The following table contains density, formation energy and mean nearest-neighbour distance for 13 crystals that contain mercury. The values were calculated with VASP at the PBEsol level.

| crystal | structure | density (g/cm³) | formation energy (eV/atom) | mean nearest-neighbour distance (Å) |
|---|---|---|---|---|
| Mg2In2HgPb | Pm | 7.9 | -0.09 | 3.0686 |
| InHgO2 | P6_3/mmc | 9.1 | -1.02 | 2.2147 |
| Cd2Hg2TeSe3 | Pm | 6.8 | -0.34 | 2.6705 |
| HgPb2Te2Se | P3m1 | 6.7 | -0.16 | 2.8849 |
| Au3Hg2 | C2/m | 17.8 | 0.05 | 2.8965 |
| Hg2SnTeS2 | Imm2 | 8.3 | -0.19 | 2.7333 |
| Zn2Hg4Te3Se2S | Pm | 7.2 | -0.26 | 2.5709 |
| Zn3CdHg2O6 | Cm | 7.9 | -0.97 | 2.0380 |
| GaAgHg2Te4 | I-42m | 7.0 | -0.18 | 2.7001 |
| MgCd3Hg3Te7 | R3m | 6.4 | -0.34 | 2.8096 |
| KHgAs | P6_3mc | 5.3 | -0.29 | 2.8560 |
| Ba2CdHgSe4 | Pmn2_1 | 6.3 | -1.21 | 2.7649 |
| MgHgPBr | R3m | 4.9 | -0.43 | 2.4978 |

- Crystals with a higher formation energy tend to have a larger mean nearest-neighbour distance as well.
- This tendency is not followed by Zn2Hg4Te3Se2S and Ba2CdHgSe4. Although Zn2Hg4Te3Se2S has the higher formation energy (-0.26 eV/atom against -1.21 eV/atom), its mean nearest-neighbour distance is smaller (2.5709 Å against 2.7649 Å).
- Of all entries, the mean nearest-neighbour distance is largest for Mg2In2HgPb (3.0686 Å) and smallest for Zn3CdHg2O6 (2.0380 Å).